Results for films that contain chlorine: surface energy, mean nearest-neighbour distance and band gap

We report the surface energy, mean nearest-neighbour distance and band gap of 12 films that contain chlorine. All values were computed with r2SCAN in GPAW.

```
crystal,crystal structure,film,surface energy (J/m²),mean nearest-neighbour distance (Å),band gap (eV)
Cs2TeCl6(111),Fm-3m,12.0 Å,0.07,2.797,2.98
Rb2SnCl6(111),Fm-3m,17.5 Å,0.08,2.687,3.18
CsGeBr2Cl(010),Cm,12.0 Å,0.09,2.689,2.97
InCl(100),Cmcm,4.3 Å,0.12,2.821,2.86
KClO3(11-20),R3m,5.7 Å,0.17,1.745,6.09
CsCl(110),CsCl type,14.1 Å,0.18,3.553,5.17
NaCl(001),rock salt,11.2 Å,0.20,2.779,5.92
AgCl(001),rock salt,10.9 Å,0.22,2.752,1.62
Cd2PCl(11-20),P3m1,8.6 Å,0.23,2.501,1.18
BaCl2(001),Pnma,18.7 Å,0.31,3.098,5.68
CaCl2(010),Pnnm,16.0 Å,0.32,2.713,5.84
SrCaPCl(110),P4/mmm,12.1 Å,0.33,2.879,1.07
```

Among these crystals, the band gap is largest for KClO3(11-20) (6.09 eV). It is smallest for SrCaPCl(110) (1.07 eV). Knowing the band gap of a crystal here does not indicate its surface energy in any clear way. NaCl(001) and CaCl2(010) nearly match in band gap (5.92 eV against 5.84 eV). In surface energy they differ clearly (0.20 J/m² against 0.32 J/m²).